### Maximum zone-centre phonon frequency without LO shift and minimum optical phonon frequency in a set of crystals that contain platinum

Below are the maximum zone-centre phonon frequency without LO shift and minimum optical phonon frequency of 16 crystals that contain platinum. We calculated them with MACE-MPA-0, using MACE.

\begin{tabular}{lrr}
\hline
crystal & max. phonon at Γ, no LO shift (cm⁻¹) & min. optical phonon at Γ (cm⁻¹) \\
\hline
Cu5PtSn6 (C2/m) & 202.7 & 46 \\
NaPtRhBi (F-43m) & 226.2 & 80 \\
Fe9Pd2Pt (P4/mmm) & 199.8 & 70 \\
FePtB (Fmmm) & 514.5 & -56 \\
Al8Cu2PtRh (C222) & 333.6 & 69 \\
PtMo (P4/mmm) & 168.3 & 117 \\
MnNiPtGe (F-43m) & 200.9 & 100 \\
AgPt (R-3m) & 165.3 & 67 \\
FeCo2Pt (Pmmm) & 204.4 & 103 \\
CoPtMo2 (P3m1) & 188.0 & 38 \\
MnFePd3Pt3 (P2/m) & 204.5 & 64 \\
PtTe2 (CdI2 type) & 160.2 & 101 \\
FeCoPt (I4mm) & 210.0 & 115 \\
MnFeNiPt (R3m) & 253.3 & 70 \\
Fe3Ni4Pt (R-3m) & 268.4 & 96 \\
Fe9Ni2Pt (P4/mmm) & 255.6 & 101 \\
\hline
\end{tabular}

Of all the crystals here, PtMo has the highest minimum optical phonon frequency: 117 cm⁻¹. At the other end sits FePtB, with -56 cm⁻¹. There is no clear link between minimum optical phonon frequency and maximum zone-centre phonon frequency without LO shift in this table.

In this table, a negative frequency stands for an imaginary one. An imaginary frequency means the structure is not stable in this form.